Minimum direct gaps computed for crystals of four elements

13 crystals of four elements were calculated with RPBE in Quantum ESPRESSO. The table gives their minimum direct gaps. The crystal structures had been relaxed with PBE before these calculations. Mean atomic mass needs no calculation. The formula fixes it.

| crystal | structure | mean atomic mass (u) | minimum direct gap (eV) |
|---|---|---|---|
| BaMgC2O6 | R-3m | 28.17 | 4.28 |
| Zr2TiSiO8 | Cmm2 | 32.20 | 2.22 |
| BaCaTi2O6 | P4/mmm | 36.91 | 2.07 |
| Li2NbBiO6 | R3 | 41.18 | 1.53 |
| MgZnW2O8 | P2 | 48.78 | 3.22 |
| LaAl2BiO6 | I-42m | 49.78 | 2.66 |
| Al2GaAs2P | I-4m2 | 50.75 | 1.40 |
| AlBSbAs | P3m1 | 58.62 | 0.84 |
| BaLa3P3S | P-6m2 | 84.88 | 1.24 |
| TaPb2BiO6 | R-3 | 90.03 | 2.09 |
| ZnCdTeSe | P3m1 | 96.09 | 0.79 |
| BaLa3As3S | P-6m2 | 101.36 | 1.24 |
| BaLa3Sb3S | P-6m2 | 118.93 | 1.16 |

The minimum direct gap ranges from 0.79 eV for ZnCdTeSe to 4.28 eV for BaMgC2O6. The mean atomic mass and the minimum direct gap tend to move in opposite directions across the table. Counterexample: LaAl2BiO6, mean atomic mass 49.78 u, minimum direct gap 2.66 eV, against BaCaTi2O6, mean atomic mass 36.91 u, minimum direct gap 2.07 eV. The mean atomic mass is higher for LaAl2BiO6, the minimum direct gap larger. TaPb2BiO6 is another exception. Its mean atomic mass is higher than that of Al2GaAs2P (90.03 u against 50.75 u), yet its minimum direct gap is larger than that of Al2GaAs2P (2.09 eV against 1.40 eV). For the remaining entries the mean minimum direct gap is 1.11 eV, against 2.58 eV for the 7 that contain oxygen.